# On the transverse speed of sound, mean nearest-neighbour distance and elastic constant C44 of crystals that contain aluminium

Here we turn to 8 crystals that contain aluminium. Their transverse speed of sound, mean nearest-neighbour distance and elastic constant C44, as listed in the table, come from calculations with MACE-MPA-0 performed in MACE.

```
crystal,structure,transverse speed of sound (km/s),mean nearest-neighbour distance (Å),C44 (GPa)
YAlAu,half-Heusler,1.72,2.88,19
TiAl3Ir2,P-3m1,2.52,2.63,52
Al2BiAs,P-4m2,2.01,2.58,27
Al2NiCuRu2,P4mm,3.32,2.54,112
AlAs,Pa-3,2.98,2.45,37
Ti4Al3C6,P6_3/mmc,5.84,2.07,143
MgHfAl2O6,R3,3.98,1.92,86
LuAl3O6,R3,4.11,1.91,99
```

- Within this set, YAlAu shows the largest mean nearest-neighbour distance and LuAl3O6 the smallest.
- A larger mean nearest-neighbour distance generally goes along with a lower transverse speed of sound in this table.
- Counter to this trend, the mean nearest-neighbour distance of TiAl3Ir2 (2.63 Å) is larger than that of Al2BiAs (2.58 Å), and yet the transverse speed of sound of TiAl3Ir2 (2.52 km/s) is higher than that of Al2BiAs (2.01 km/s).